## Computed values of distance to the site's neighbours and change in volume per atom: point defects in crystals that contain carbon

This table contains calculated distance to the site's neighbours and change in volume per atom for 7 point defects in crystals that contain carbon. Method: PBE. Program: VASP.

```
crystal    crystal structure                      defect  mean distance to neighbours (Å)  change in volume (%)
Si4GeC3                P-43m                    12.5% Al                           2.1290                  1.14
Nb2CN                   P3m1                    16.7% Ta                           2.2174                  0.05
ZrHf4C5                 R-3m                       25% W                           2.2266                 -3.97
NbWCN                   P3m1                      25% Ta                           2.2378                  0.06
CaH2CClO3               C2/m  Se-doped, cell of 32 atoms                           2.2633                  1.45
Zr3C2                    R3m                    12.5% Si                           2.5282                  4.31
Si6SnC                 P-42m                    8.33% In                           2.5577                  3.71
```

The table shows a tendency for the distance to the site's neighbours to be larger in crystals whose change in volume per atom is larger. An exception is Si4GeC3 with 12.5% Al: its change in volume per atom is larger than that of ZrHf4C5 with 25% W (1.14 % against -3.97 %), but its distance to the site's neighbours is smaller (2.1290 Å against 2.2266 Å).